# Table of maximum shift of a host atom and outward shift of the neighbours for aluminium vacancies in crystals that contain nitrogen

In MACE 0.3.16, we ran MACE-MPA-0 calculations on 10 aluminium vacancies in crystals that contain nitrogen. The table holds the resulting maximum shift of a host atom and outward shift of the neighbours.

| crystal | crystal structure | defect | max. shift of a host atom (Å) | mean outward shift of neighbours (Å) |
|---|---|---|---|---|
| Mg3Al2N4 | C2/c | Al vacancy, cell of 35 atoms | 1.8 | 0.176 |
| ScAl2GaN4 | Pm | Al vacancy (site 2 of 2), cell of 31 atoms | 0.6 | 0.450 |
| YAl3Ga2N6 | Cm | Al vacancy (site 3 of 3), cell of 35 atoms | 0.5 | 0.339 |
| InAlN2 | Cm | Al vacancy (site 2 of 3), cell of 35 atoms | 0.4 | 0.242 |
| Al5BN6 | R3 | Al vacancy (site 2 of 3), cell of 47 atoms | 0.2 | 0.137 |
| ScAlN2 | R-3m | Al vacancy, cell of 27 atoms | 0.2 | 0.159 |
| Al2B3N5 | R3m | Al vacancy (site 2 of 2), cell of 39 atoms | 0.2 | 0.050 |
| AlBN2 | P3m1 | Al vacancy, −1% biaxial strain in the (0001) plane, cell of 35 atoms | 0.2 | 0.018 |
| Al4GaN5 | C2/m | Al vacancy (site 2 of 2), cell of 29 atoms | 0.2 | 0.149 |
| AlN | I4/mmm | Al vacancy, −2% biaxial strain in the (001) plane, cell of 31 atoms | 0.1 | 0.079 |

The maximum shift of a host atom ranges from 0.1 Å for the Al vacancy in AlN to 1.8 Å for the Al vacancy in Mg3Al2N4. Crystals with a larger maximum shift of a host atom tend to have a larger outward shift of the neighbours as well. The Al vacancy in Mg3Al2N4 and the Al vacancy in YAl3Ga2N6 go against this tendency. The maximum shift of a host atom is 1.8 Å for the Al vacancy in Mg3Al2N4 and 0.5 Å for the Al vacancy in YAl3Ga2N6, so it is larger for the Al vacancy in Mg3Al2N4, but the outward shift of the neighbours of the Al vacancy in Mg3Al2N4 is smaller: 0.176 Å compared with 0.339 Å.